**Results for crystals that contain tellurium: mean nearest-neighbour distance and formation energy**

We calculate mean nearest-neighbour distance and formation energy for 10 crystals that contain tellurium with PBEsol, using Quantum ESPRESSO, and list them below.

```
crystal       structure  mean nearest-neighbour distance (Å)  formation energy (eV/atom)
BaTe          rock salt                                3.475                       −1.78
Sn5Te4Se           R-3m                                3.092                       −0.32
NaScTe2          I4/mcm                                2.966                       −0.96
ScTe        zinc blende                                2.793                       −0.74
AgHgTeI            Pmma                                2.744                       −0.23
ZnCd2Te3           P3m1                                2.723                       −0.36
NaLiZn3Te4        P-43m                                2.674                       −0.48
Cd3TeSe2         P6_3mc                                2.665                       −0.47
Ge6Te2Se3S           Cm                                2.655                       −0.19
Mg6TeSeS4          P3m1                                2.480                       −1.26
```

In this set, formation energies do not follow mean nearest-neighbour distances in any clear way.